With PET-OMat-S in UPET, the distance to the site's neighbours and change in volume per atom were calculated for 9 point defects in crystals that contain carbon. The results are listed in the table.

| crystal | crystal structure | defect | mean distance to neighbours (Å) | change in volume (%) |
|---|---|---|---|---|
| Nb4C3 | R-3m | N-doped, cell of 28 atoms | 2.2894 | -0.2 |
| SiC | wurtzite | Li-doped, cell of 72 atoms | 2.0855 | 0.6 |
| Nb2Cr2CN | P4mm | Al-doped, cell of 24 atoms | 2.0490 | 0.9 |
| Ta4CN | P-3m1 | Zr-doped, cell of 24 atoms | 2.2637 | 1.2 |
| Si6Ge5C | P3m1 | Sb-doped, cell of 36 atoms | 2.5695 | 1.6 |
| Ti3NbC4 | R-3m | P-doped, cell of 32 atoms | 2.3305 | 2.8 |
| Zr3HfCN3 | Amm2 | Pb-doped, cell of 32 atoms | 2.5127 | 2.9 |
| Ti6CN5 | Cmmm | Pb-doped, cell of 24 atoms | 2.3588 | 6.7 |
| TiTaNbC3 | P3m1 | 16.7% P | 2.5877 | 7.7 |

Of all entries, the change in volume per atom of TiTaNbC3 with 16.7% P is largest (7.7 %). That of N-doped Nb4C3 is smallest (-0.2 %). A tendency is seen between distance to the site's neighbours and change in volume per atom. Where the distance to the site's neighbours is larger, the change in volume per atom is mostly larger too. One exception is N-doped Nb4C3 compared with Al-doped Nb2Cr2CN: N-doped Nb4C3 has the larger distance to the site's neighbours of the two (2.2894 Å against 2.0490 Å), yet its change in volume per atom is smaller (-0.2 % against 0.9 %). The distance to the site's neighbours is almost equal for Sb-doped Si6Ge5C (2.5695 Å) and TiTaNbC3 with 16.7% P (2.5877 Å). The change in volume per atom, however, is 1.6 % for Sb-doped Si6Ge5C and 7.7 % for TiTaNbC3 with 16.7% P.